## On the ionisation energy and minimum direct gap of films that contain arsenic

For 9 films that contain arsenic we list here the ionisation energy and minimum direct gap, which were obtained from calculations with PBE+D3(BJ), carried out in SIESTA. All structures had first been relaxed with PBE, and the present calculations were carried out on these relaxed structures.

| crystal | crystal structure | film | ionisation energy (eV) | minimum direct gap (eV) |
|---|---|---|---|---|
| Al3Ga2As5(100) | I-4m2 | 4.1 Å | 5.4 | 1.9 |
| Al2Ga3As4P(11-20) | R3m | 8.1 Å | 5.1 | 1.6 |
| GaIn2Sb2As(010) | Cm | 4.5 Å | 4.8 | 1.6 |
| AlGa2As2P(11-20) | P3m1 | 8.0 Å | 5.1 | 1.6 |
| Al4SbAsP2(010) | Cm | 8.1 Å | 5.2 | 1.3 |
| AlIn4As3P2(11-20) | R3m | 8.5 Å | 5.0 | 1.3 |
| InAs(110) | zinc blende | 6.6 Å | 4.9 | 0.9 |
| In4SbAs3(11-20) | P3m1 | 11.1 Å | 4.7 | 0.7 |
| Ga5Sb2As3(010) | Cm | 6.3 Å | 4.8 | 0.6 |

The largest minimum direct gap in the table belongs to Al3Ga2As5(100) and the smallest to Ga5Sb2As3(010), the two values being 1.9 eV and 0.6 eV. Comparing the minimum direct gap with the ionisation energy, one finds that the two mostly rise together, a larger minimum direct gap going with a higher ionisation energy in most of the table. The tendency does not hold everywhere. Compared with Al4SbAsP2(010), GaIn2Sb2As(010) has the larger minimum direct gap (1.6 eV against 1.3 eV) but an ionisation energy that is lower, 4.8 eV against 5.2 eV. A mean minimum direct gap of 1.5 eV is found for the 5 crystals that contain aluminium, and of 0.9 eV for the rest.